Calculations with r2SCAN+SOC in the unnamed code gave the density of states near the Fermi level and work function of the 7 films that contain nickel listed here. The geometries used here came from an earlier relaxation with PBE.

```
crystal	crystal structure	film	DOS within 0.2 eV of the Fermi level (states/eV per atom)	work function (eV)
In2Ni3Bi2(001)	C2/m	15.7 Å	0.512	3.927
In3Ni2(0001)	P-3m1	21.5 Å	0.328	4.270
Ni2Cu2Ag2SnSb(110)	–	9 Å, Sb at the surface	0.408	4.360
Ti3Ni2PtGe6(110)	–	10 Å, Pt at the surface	0.595	4.602
NiPtSi2(010)	Pmc2_1	17.6 Å	0.411	4.742
CoNiSi3Ge(11-20)	R3m	5.8 Å	0.583	4.901
Ni2Pt2SiGe3(010)	–	11 Å, Si at the surface	0.356	4.952
```

The density of states near the Fermi level of a crystal here gave no useful indication of its work function. Averaged over the 3 crystals that contain silicon, the work function was 4.865 eV, and over the rest 4.290 eV.